### Calculated volume per atom and transverse speed of sound for crystals that contain tungsten

We have now calculated the volume per atom and transverse speed of sound for 11 crystals that contain tungsten, using EAM in LAMMPS 22 Jul 2025, and the results are collected in the table.

```
crystal  structure  volume per atom (Å³)  transverse speed of sound (km/s)
WMo           Cmmm                 15.84                               3.1
W3Mo        P4/mmm                 15.89                               3.0
ZrW           Cmmm                 18.54                               2.1
Ta3W4           R3                 16.65                               2.5
TiTaW2        P4mm                 16.67                               2.6
Ta5Pt2W      P-4m2                 17.78                               1.9
ZrTiW12       Cmmm                 16.27                               2.7
TaW7          Cmmm                 16.07                               2.7
TiW2        I4/mmm                 16.35                               2.8
Ta2WMo        Immm                 16.74                               2.5
TaW5          Cmmm                 16.14                               2.7
```

At the top end of the volume per atom column is ZrW (18.54 Å³), and at the bottom end is WMo (15.84 Å³). On the whole, the volume per atom goes down as the transverse speed of sound goes up, although some crystals may not fit the trend. TiW2 and TaW7 go against this. The transverse speed of sound of TiW2 is higher (2.8 km/s versus 2.7 km/s), but its volume per atom, 16.35 Å³, is larger than the 16.07 Å³ of TaW7.